## Minimum direct gap, layer spacing and electron affinity of sheets that contain antimony

I calculated the minimum direct gap, layer spacing and electron affinity of 12 sheets that contain antimony with r2SCAN+D3(BJ), using the unnamed plane-wave code, and the values are collected in the table below.

```
crystal,form,minimum direct gap (eV),layer spacing (Å),electron affinity (eV)
SbS2,2 layers,1.48,5.20,3.51
InSbS,2 layers,1.85,5.65,3.65
SiSbTe3,2 layers,1.25,7.24,3.86
SbSe2,2 layers,1.51,5.17,3.91
BiSbS2I2,2 layers,1.97,8.61,3.94
GeSbTe3,2 layers,0.95,7.19,4.19
Sb2Te3,2 layers,0.63,10.36,4.21
BiSb5Te9,2 layers,0.67,10.41,4.26
Bi4Sb2Te9,2 layers,0.78,10.46,4.34
BiSbTeSe2,"turned 180°, Se over Se",1.18,10.91,4.66
In2Bi2Sb2Te9,2 layers,0.60,10.33,4.81
Sb4Se3S3,3 layers,0.51,9.72,4.92
```

I see a general trend: a larger layer spacing usually comes with a larger electron affinity. One case that goes against this is BiSb5Te9 and Sb4Se3S3: BiSb5Te9 has the larger layer spacing of the two (10.41 Å against 9.72 Å), yet its electron affinity of 4.26 eV is smaller than the 4.92 eV of Sb4Se3S3. The spread in layer spacing is set by BiSbTeSe2, at 10.91 Å, and SbSe2, at 5.17 Å.